Using SIESTA at the PW91 level, the effective electron mass and band gap were computed for 20 crystals that contain hafnium, and the table below reports them. A prior relaxation with PBE provided the crystal structures on which these calculations are based. The mean atomic mass is not a calculated result. It follows directly from the chemical formula.

| crystal | structure | electron mass (mₑ) | band gap (eV) | mean atomic mass (u) |
|---|---|---|---|---|
| HfGe3O8 | Pmmm | 0.23 | 0.832 | 44 |
| HfGeO4 | P-4m2 | 0.23 | 0.872 | 53 |
| HfGeO4 | Cmmm | 0.31 | 1.276 | 53 |
| Zr2HfGe3O9 | P-3m1 | 0.57 | 1.896 | 48 |
| BaSrHfPbO6 | F-43m | 0.30 | 2.008 | 71 |
| ZrHfPb2O6 | I4mm | 0.33 | 2.222 | 78 |
| BaSrHfTiO6 | F-43m | 0.64 | 2.411 | 55 |
| Y4Zr3HfO14 | R-3m | 0.72 | 2.942 | 47 |
| HfAl2PbO6 | Imm2 | 1.13 | 3.036 | 54 |
| Sr2HfSnO6 | P4/m | 0.44 | 3.052 | 57 |
| Ba3Zr2HfO9 | P-3m1 | 0.49 | 3.184 | 61 |
| Ca3Zr2HfO9 | P-3m1 | 0.59 | 3.320 | 42 |
| Sr3Zr2HfO9 | P-3m1 | 0.50 | 3.343 | 51 |
| Sr2ZrHfO6 | P4/mmm | 0.51 | 3.347 | 54 |
| Zr2HfSiO8 | Amm2 | 0.79 | 3.471 | 43 |
| MgSc6HfO12 | C2 | 0.80 | 3.875 | 33 |
| SrHfAl2O6 | Imm2 | 1.18 | 4.053 | 42 |
| ZrHfSiGeO8 | I-4 | 1.46 | 4.091 | 42 |
| Hf2SiGeO8 | I-4 | 1.18 | 4.317 | 49 |
| HfSiO4 | F-43m | 0.51 | 5.116 | 45 |

For most pairs of crystals in the table, the one whose band gap is larger also has the larger effective electron mass. The comparison between HfSiO4 and HfAl2PbO6 departs from this pattern, since HfSiO4 has the larger band gap, 5.116 eV against 3.036 eV, while its effective electron mass is smaller, 0.51 mₑ against 1.13 mₑ. Some of these crystals exist only on paper, and calculations like these cannot show whether all of them can be made.